The table below lists the distance to the site's neighbours, change in volume per atom and maximum gap near the Fermi level of 7 point defects in crystals that contain silicon, calculated with r2SCAN in the unnamed code.

```
crystal,crystal structure,defect,mean distance to neighbours (Å),change in volume (%),max. gap near the Fermi level (eV)
Si,C2/m,2.08% Al,2.4369,0.480,0.411
Zn2SiO4,I-42d,"B-doped, cell of 42 atoms",1.5153,-2.825,3.208
MgSiO3,R-3,"Ga-doped, cell of 40 atoms",1.9553,1.971,6.426
ZnSiP2,I-42d,"Ge-doped, cell of 32 atoms",2.3217,0.631,1.554
SiC,zinc blende,"Cd-doped, cell of 54 atoms",2.1569,1.851,0.756
SiO2,C2/c,"Ge-doped, cell of 24 atoms",1.7268,2.092,5.921
Mg2Si,antifluorite,"Sb-doped, cell of 48 atoms",2.9062,1.088,0.390
```

- The table shows a tendency for the maximum gap near the Fermi level to be smaller in crystals whose distance to the site's neighbours is larger.
- The comparison of Ga-doped MgSiO3 with B-doped Zn2SiO4 departs from the trend: the distance to the site's neighbours is 1.9553 Å for Ga-doped MgSiO3 and 1.5153 Å for B-doped Zn2SiO4, but the maximum gap near the Fermi level is 6.426 eV and 3.208 eV, so Ga-doped MgSiO3 has the larger value.
- The 3 crystals that contain oxygen have a mean distance to the site's neighbours of 1.7325 Å, while the others average 2.4554 Å.
- Of all entries, Sb-doped Mg2Si shows the largest distance to the site's neighbours and B-doped Zn2SiO4 the smallest, with values of 2.9062 Å and 1.5153 Å.